**Table of maximum atomic spin moment and density of states near the Fermi level for point defects in crystals that contain boron**

This table holds calculated values of the maximum atomic spin moment and density of states near the Fermi level for 14 point defects in crystals that contain boron. All calculations used PBEsol and were run in the unnamed plane-wave code.

| crystal | crystal structure | defect | max. spin moment of an atom (μB) | DOS within 0.4 eV of the Fermi level (states/eV per atom) |
|---|---|---|---|---|
| Co2B | I4/mcm | Zn-doped, cell of 24 atoms | 1.159 | 1.004 |
| CoNiB | Ima2 | Fe-doped, cell of 24 atoms | 1.930 | 0.993 |
| FeCo2NiB2 | Cm | Al-doped, cell of 36 atoms | 1.911 | 0.972 |
| Fe5SiB2 | I4/mcm | Ga-doped, cell of 32 atoms | 1.929 | 0.900 |
| Co9Ge4B2 | I-42m | B interstitial, cell of 31 atoms | 0.357 | 0.876 |
| FeCoB | Ima2 | Fe vacancy, +1.5% biaxial strain in the (001) plane, cell of 23 atoms | 1.964 | 0.862 |
| Fe2B | I4/mcm | 25% Ga | 1.947 | 0.836 |
| Fe6Ge2B | P-62m | Ge vacancy, cell of 26 atoms | 2.378 | 0.735 |
| FeCoB2 | Pmn2_1 | Co-on-Fe antisite, cell of 32 atoms | 1.084 | 0.668 |
| Mn2AlB2 | Cmmm | 10% Pb | 0.459 | 0.603 |
| Fe2MoB4 | Immm | W-doped, cell of 35 atoms | 0.657 | 0.538 |
| FeNiB2 | Amm2 | Fe vacancy, cell of 23 atoms | 0.938 | 0.441 |
| MnB2 | P6/mmm | S-doped, cell of 24 atoms | 1.968 | 0.432 |
| ScB2 | P6/mmm | Mn-doped, cell of 24 atoms | 0.786 | 0.254 |

No clear tendency links the maximum atomic spin moment to the density of states near the Fermi level in this table. Fe2B with 25% Ga and S-doped MnB2 have nearly the same maximum atomic spin moment (1.947 μB and 1.968 μB), but clearly different density of states near the Fermi level: 0.836 states/eV per atom against 0.432 states/eV per atom. The largest maximum atomic spin moment belongs to the Ge vacancy in Fe6Ge2B, at 2.378 μB. The smallest belongs to the B interstitial in Co9Ge4B2, at 0.357 μB.